The table holds calculated shear modulus and maximum zone-centre phonon frequency without LO shift. It covers 15 crystals that contain silicon. The calculations used MACE-MPA-0 in MACE.

\begin{tabular}{lrr}
\hline
crystal & shear modulus (GPa) & max. phonon at Γ, no LO shift (cm⁻¹) \\
\hline
Zn3Pt3Si2 (Pmmm) & 18 & 219.09 \\
V6NiSi (Pm-3) & 75 & 280.97 \\
Si5Ge6Sn (Cm) & 36 & 316.71 \\
HfTiSi3Ge (C2) & 92 & 320.39 \\
TiVSi2 (Pmmm) & 58 & 370.10 \\
Ni2Pd3PtSi3 (Amm2) & 60 & 378.16 \\
Zr3Co3SiGe2 (P-6) & 80 & 378.36 \\
TiNbSi4 (F222) & 122 & 383.30 \\
Ni3IrSi3Ge (Pm) & 73 & 389.98 \\
Ta2MoSi6 (C222) & 168 & 401.88 \\
Si7Ge3 (R3m) & 47 & 416.02 \\
ZrNbCo4Si4 (C2/m) & 117 & 481.40 \\
Ir3SiO8 (Immm) & 68 & 748.91 \\
Si2PbN4 (Pm) & 51 & 849.44 \\
Y2HfSiO7 (Cm) & 36 & 902.71 \\
\hline
\end{tabular}

The maximum zone-centre phonon frequency without LO shift is highest for Y2HfSiO7, 902.71 cm⁻¹, and lowest for Zn3Pt3Si2, 219.09 cm⁻¹. Sorting by maximum zone-centre phonon frequency without LO shift gives no clear order in the shear modulus. Ni2Pd3PtSi3 and TiNbSi4 have nearly the same maximum zone-centre phonon frequency without LO shift: 378.16 cm⁻¹ and 383.30 cm⁻¹. Their shear modulus differs clearly: 60 GPa and 122 GPa.